The table below holds calculated values of density of states near the Fermi level, volume per atom and formation energy for 9 crystals of space group R3m. All of them come from PBE+D3(BJ) runs in CP2K 2026.2.

```
crystal    DOS within 0.2 eV of the Fermi level (states/eV per atom)  volume per atom (Å³)  formation energy (eV/atom)
AlCu5AgSn                                                        0.3                  14.1                        0.03
Si2GeC                                                           0.1                  15.8                        0.38
Li5AlAgSn                                                        0.3                  16.2                       -0.27
AlAgAu5Sn                                                        0.3                  17.8                       -0.07
Al2CuS4                                                          0.2                  18.4                       -0.87
AlGaTeSe2                                                        0.3                  23.1                       -0.54
BiS3                                                             0.5                  24.1                        0.06
BiSe3                                                            0.7                  25.3                        0.06
BiTe3                                                            0.6                  32.4                        0.02
```

- BiSe3 has the highest density of states near the Fermi level in the table, 0.7 states/eV per atom, and Si2GeC the lowest, 0.1 states/eV per atom.
- Crystals with a higher density of states near the Fermi level mostly have a larger volume per atom as well.
- AlCu5AgSn breaks the pattern relative to Al2CuS4. Its density of states near the Fermi level is higher (0.3 states/eV per atom against 0.2 states/eV per atom), and still its volume per atom is smaller (14.1 Å³ against 18.4 Å³).
- The 3 crystals that contain bismuth have a mean density of states near the Fermi level of 0.6 states/eV per atom, the others one of 0.2 states/eV per atom.
- The density of states near the Fermi level does not change in one direction along BiS3 0.5 states/eV per atom, BiSe3 0.7 states/eV per atom, BiTe3 0.6 states/eV per atom, even though only one element descends its group.